### A comparison of density and volume per atom across crystals that contain nitrogen

Calculations with PBEsol in SIESTA provide the density and volume per atom of the 12 crystals that contain nitrogen shown in the table below. The column of mean atomic mass is obtained from the formula of each crystal rather than from the calculations.

```
crystal           density (g/cm³)  volume per atom (Å³)  mean atomic mass (u)
TaVN2 (Imm2)                11.20                 9.636                    65
ZnGaN2 (P-4m2)               5.85                11.578                    41
W2N (R-3m)                  17.56                12.029                   127
Sr2LaTaN4 (C2/m)             7.39                15.477                    69
MgSiN2 (R-3m)                3.91                 8.546                    20
Ta3Nb2VN6 (P-6)             10.90                10.961                    72
Na3N (P6_3/mmc)              2.13                16.136                    21
YSc4InN6 (P4mm)              5.36                12.065                    39
TaNb2VN4 (P3m1)              9.67                10.164                    59
HfNbN2 (C2)                 11.25                11.048                    75
TiN (WC type)                5.34                 9.623                    31
Ti2CN (Pmm2)                 5.23                 9.656                    30
```

Crystals with a higher mean atomic mass tend, on the whole, to have a higher density as well. Sr2LaTaN4 departs from this tendency. Its mean atomic mass is higher than that of TaVN2 (69 u against 65 u), yet its density is lower (7.39 g/cm³ against 11.20 g/cm³). Sr2LaTaN4 has the heavier atoms yet the lower density. This is explained by its volume per atom, 15.477 Å³ as opposed to 9.636 Å³ for TaVN2, since density is simply the mean atomic mass over the volume per atom.